In this section we look at 9 films that contain antimony, whose surface energy and mean nearest-neighbour distance were calculated with MACE-MPA-0+D3(BJ) in MACE and are given in the table below.

```json
[
  {"crystal": "GaInSb2(100)", "crystal structure": "Pmn2_1", "film": "4.4 Å", "surface energy (J/m²)": 0.52, "mean nearest-neighbour distance (Å)": 2.6793},
  {"crystal": "AlSb(110)", "crystal structure": "zinc blende", "film": "15.2 Å", "surface energy (J/m²)": 0.74, "mean nearest-neighbour distance (Å)": 2.6434},
  {"crystal": "Al2Ga3Sb5(100)", "crystal structure": "I-4m2", "film": "6.6 Å", "surface energy (J/m²)": 0.67, "mean nearest-neighbour distance (Å)": 2.6297},
  {"crystal": "CdSbS2Br(010)", "crystal structure": "C2/m", "film": "5.9 Å", "surface energy (J/m²)": 0.64, "mean nearest-neighbour distance (Å)": 2.5681},
  {"crystal": "Al4InSb4P(100)", "crystal structure": "I-4", "film": "9.6 Å", "surface energy (J/m²)": 0.92, "mean nearest-neighbour distance (Å)": 2.5664},
  {"crystal": "Al3Sb2As(11-20)", "crystal structure": "P3m1", "film": "10.6 Å", "surface energy (J/m²)": 0.73, "mean nearest-neighbour distance (Å)": 2.5318},
  {"crystal": "Ga2InSbAs2(11-20)", "crystal structure": "P3m1", "film": "6.4 Å", "surface energy (J/m²)": 0.66, "mean nearest-neighbour distance (Å)": 2.5106},
  {"crystal": "Al2SbAs(11-20)", "crystal structure": "P3m1", "film": "6.3 Å", "surface energy (J/m²)": 0.66, "mean nearest-neighbour distance (Å)": 2.4821},
  {"crystal": "BiSbO4(010)", "crystal structure": "Cmmm", "film": "11.2 Å", "surface energy (J/m²)": 0.64, "mean nearest-neighbour distance (Å)": 2.0656}
]
```

For these crystals, knowing the mean nearest-neighbour distance tells us little about the surface energy, since the two are not clearly related here. Averaging over the 5 crystals that contain aluminium, we obtain a surface energy of 0.74 J/m², whereas the rest of the table gives 0.61 J/m². Although the mean nearest-neighbour distance of CdSbS2Br(010), 2.5681 Å, is close to that of Al4InSb4P(100), 2.5664 Å, the surface energy of the two is clearly different: 0.64 J/m² against 0.92 J/m².